**Calculated volume per atom, density and band gap for crystals of space group Cm that contain oxygen**

For 18 crystals of space group Cm that contain oxygen, volume per atom, density and band gap were calculated with PBE, using the unnamed code. The table gives the results. Mean atomic masses come from the formulas, not from the calculations.

```
crystal    volume per atom (Å³)  density (g/cm³)  mean atomic mass (u)  band gap (eV)
B3O2                        9.8              2.2                 12.89           0.00
NaAl2O3                    15.3              2.3                 20.83           0.00
ZnBe2SO3                   14.0              2.8                 23.35           2.52
Al3GaO6                    10.0              4.1                 24.67           3.69
SrTiO3                     12.2              5.0                 36.70           1.93
Zn7BeO8                    11.5              5.4                 37.17           1.11
NiO                         9.6              6.5                 37.35           2.72
MgZn7O8                    12.3              5.1                 38.12           1.03
TiSn2O6                    12.8              5.5                 42.36           1.87
BaMgTiO3                   19.6              3.6                 42.92           0.67
BaTiO3                     13.3              5.8                 46.64           2.52
SrO                        17.6              4.9                 51.81           3.40
InGe3O3                    18.8              4.8                 54.39           0.00
HfSn3O8                    14.3              6.4                 55.22           2.10
RuWO4                      11.2              8.7                 58.15           0.00
HfIn4SiO6                  18.9              5.6                 63.49           0.57
Hf2O3                      13.3             10.1                 81.00           0.64
TaBi3O7                    15.3              9.1                 83.63           1.91
```

Sorting by band gap does not bring out any clear order in volume per atom.